## On the maximum zone-centre phonon frequency without LO shift, basal-plane thermal expansion coefficient at 300 K and heat capacity at 300 K of crystals that contain tungsten

Listed below are the maximum zone-centre phonon frequency without LO shift, basal-plane thermal expansion coefficient at 300 K and heat capacity at 300 K of 11 crystals that contain tungsten, each of them calculated at the PBEsol level with Quantum ESPRESSO.

```
crystal,"max. phonon at Γ, no LO shift (cm⁻¹)",basal-plane thermal expansion coefficient at 300 K (×10⁻⁶/K),isobaric heat capacity at 300 K (J/(K·mol of atoms))
CuW (P4/nmm),228.26,4,24.5
TaW2Mo (P4/mmm),236.00,5,24.0
WMo (P4/nmm),231.17,5,23.9
NbW2 (I4/mmm),252.41,4,23.8
WSiGe (I4mm),370.80,7,22.8
Al5W (P6_322),410.82,10,22.4
WP (WC type),409.40,5,21.7
WSi2 (I4/mmm),451.75,6,21.6
WN (WC type),487.71,6,21.3
WMoC2 (P-3m1),719.18,6,18.7
WC (WC type),621.45,4,17.5
```

Within this set, CuW has the highest heat capacity at 300 K, at 24.5 J/(K·mol of atoms), whereas WC has the lowest heat capacity at 300 K, at 17.5 J/(K·mol of atoms). Looking across the table, the maximum zone-centre phonon frequency without LO shift is mostly lower where the heat capacity at 300 K is higher, even if this does not hold for every pair of crystals. The comparison between TaW2Mo and WMo does not fit this picture. The heat capacity at 300 K of TaW2Mo is 24.0 J/(K·mol of atoms), higher than the 23.9 J/(K·mol of atoms) of WMo, but the maximum zone-centre phonon frequency without LO shift of TaW2Mo is higher, at 236.00 cm⁻¹ compared with 231.17 cm⁻¹.